**Table of work function and density of states near the Fermi level for films with (11-20) faces**

The table lists 17 films with (11-20) faces. For each, it gives the work function and density of states near the Fermi level. All values were calculated with LDA in SIESTA 5.4.2. The geometries were not relaxed in this step. They had been relaxed with PBEsol before.

| crystal | crystal structure | film | work function (eV) | DOS within 0.2 eV of the Fermi level (states/eV per atom) |
|---|---|---|---|---|
| GaSbP6(11-20) | R3m | 18.2 Å | 5.01 | 0.21 |
| Zr2Hf2C3N(11-20) | R-3m | 8.2 Å | 3.33 | 0.28 |
| ZrTiC2(11-20) | R-3m | 4.8 Å | 3.55 | 0.53 |
| Na2MnN2(11-20) | P-3m1 | 8.9 Å | 1.57 | 0.34 |
| FePd(11-20) | R-3m | 9.3 Å | 4.45 | 0.88 |
| Si2GeC(11-20) | P3m1 | 8.5 Å | 4.47 | 0.17 |
| TaSi2C3(11-20) | P3m1 | 4.7 Å | 4.67 | 0.29 |
| IrRu(11-20) | R-3m | 8.1 Å | 4.63 | 1.28 |
| SrAlGa(11-20) | P-6m2 | 8.7 Å | 3.29 | 0.75 |
| GaInP2(11-20) | R-3m | 3.7 Å | 4.85 | 0.30 |
| AlCu(11-20) | R-3m | 6.9 Å | 4.37 | 0.35 |
| CoRu(11-20) | R-3m | 7.7 Å | 4.50 | 1.62 |
| K2Sn2TeC(11-20) | P3m1 | 3.8 Å | 2.88 | 0.60 |
| IrRuSi4(11-20) | R-3m | 3.8 Å | 4.90 | 0.42 |
| Al3Co(11-20) | R-3m | 7.0 Å | 4.09 | 0.75 |
| MgBi(11-20) | WC type | 7.3 Å | 3.94 | 0.37 |
| TaWN2(11-20) | P3m1 | 9.1 Å | 4.28 | 0.43 |

The top value of the work function belongs to GaSbP6(11-20): 5.01 eV. The bottom value belongs to Na2MnN2(11-20): 1.57 eV. Compare the density of states near the Fermi level with the work function. No clear pattern appears. Split the table into two groups. The 3 crystals that contain nitrogen have a mean work function of 3.06 eV. The rest average 4.26 eV.